Calculations with PBEsol in GPAW gave the extinction coefficient at 193 nm and formation energy of 8 crystals that contain zinc. The table below shows the results. The column for mean atomic mass is taken from the formula of each crystal. It is not a calculated result.

| crystal | structure | extinction coefficient at 193 nm | mean atomic mass (u) | formation energy (eV/atom) |
|---|---|---|---|---|
| Mg4ZnHgO6 | P-3m1 | 0.707 | 38.3 | -2.08 |
| ZnGeO3 | R3c | 0.715 | 37.2 | -1.59 |
| Mg3ZnS4 | P-43m | 1.821 | 33.3 | -1.26 |
| ZnCu2GeS4 | I-42m | 1.980 | 49.2 | -0.49 |
| Mg4ZnHgAs4 | P3m1 | 2.380 | 66.3 | -0.40 |
| ZnCu2GeSe4 | I-42m | 2.180 | 72.6 | -0.34 |
| ZnWSe4 | Pnc2 | 1.810 | 94.2 | -0.20 |
| ZnSnP2 | I-42d | 2.566 | 61.5 | -0.19 |

The extinction coefficient at 193 nm ranges from 0.707 for Mg4ZnHgO6 to 2.566 for ZnSnP2. The table shows a tendency. The higher the formation energy, the higher the extinction coefficient at 193 nm, in most cases. Compare ZnWSe4 and ZnCu2GeS4. The formation energy is -0.20 eV/atom for ZnWSe4 and -0.49 eV/atom for ZnCu2GeS4. The extinction coefficient at 193 nm is 1.810 for ZnWSe4 and 1.980 for ZnCu2GeS4. So ZnWSe4 has the higher formation energy but the lower extinction coefficient at 193 nm.